The table below lists the Young's modulus, Debye temperature and Poisson's ratio of 8 crystals of space group P-3m1 that contain oxygen, as calculated with SevenNet-0 in SevenNet. The mean atomic mass in the table is not a calculated result but follows from the chemical formula.

```
crystal     Young's modulus (GPa)  elastic Debye temperature (K)  mean atomic mass (u)  Poisson's ratio
Na2GaCoO4                  105.05                            445                 29.83            0.299
LaYAl2O6                   137.06                            461                 37.78            0.355
Ba2SrTi3O9                 244.23                            590                 43.32            0.248
Y2O3                       102.99                            368                 45.16            0.379
LaYGa2O6                   137.48                            421                 46.33            0.349
Sr3Hf2NbO9                 188.77                            452                 57.12            0.300
Ba3Nb2SnO9                 174.47                            441                 57.37            0.259
Ba2CaHf3O9                 226.42                            466                 66.28            0.271
```

When the crystals are compared in pairs, the one with the higher Young's modulus usually has the lower Poisson's ratio. Compare LaYGa2O6 and Na2GaCoO4: the Young's modulus is higher for LaYGa2O6 (137.48 GPa against 105.05 GPa), whereas the Poisson's ratio of LaYGa2O6 is higher (0.349 against 0.299). This does not follow the tendency.